Below are 13 crystals of space group C2/m. For each, the table gives minimum optical phonon frequency and formation energy as calculated with PBEsol in VASP.

```
crystal     min. optical phonon at Γ (cm⁻¹)  formation energy (eV/atom)
WMoSi4                                  163                       -0.53
AlGaInN3                                112                       -0.38
LiGaSiO4                                101                       -2.36
Sc2Ti2O7                                 96                       -3.38
Cs2CuAuO2                                31                       -0.93
Ba2BiSbO6                                56                       -2.17
Mg3ZnSe4                                 70                       -1.04
Pb4Te2SeS                                38                       -0.45
AlWSe4                                   54                       -0.45
Sr2Sb2S3O2                               33                       -1.60
Ca2BiSbO6                                31                       -2.15
Sc2AlIn2N5                              113                       -0.96
Li2AlGaO4                               226                       -2.45
```

In this table, formation energy and minimum optical phonon frequency show no clear relation. The highest formation energy is that of AlGaInN3, at -0.38 eV/atom. The lowest formation energy is that of Sc2Ti2O7, at -3.38 eV/atom.